We calculated the volume per atom and density of 11 elemental crystals with revPBE+D3, using VASP 6.6.1. The results are summarized in the table.

```
crystal,structure,volume per atom (Å³),density (g/cm³)
V,bcc,12.6,6.70
Be,fcc,7.3,2.05
Ge,diamond,23.8,5.08
Si,P6/mmm,14.7,3.18
Mo,bcc,15.2,10.50
Mg,hcp,22.8,1.77
Al,fcc,15.9,2.81
Eu,bcc,45.9,5.50
Au,fcc,17.4,18.80
Ge,P4/mmm,25.5,4.72
C,P6_3/mmc,5.7,3.50
```

Of all entries, Mg shows the lowest density, 1.77 g/cm³, while Au shows the highest, 18.80 g/cm³. No clear trend links the volume per atom to the density in the data shown. Density is the mean atomic mass divided by the volume per atom. With mass in u and volume in Å³, multiplying by 1.6605 gives the density in g/cm³.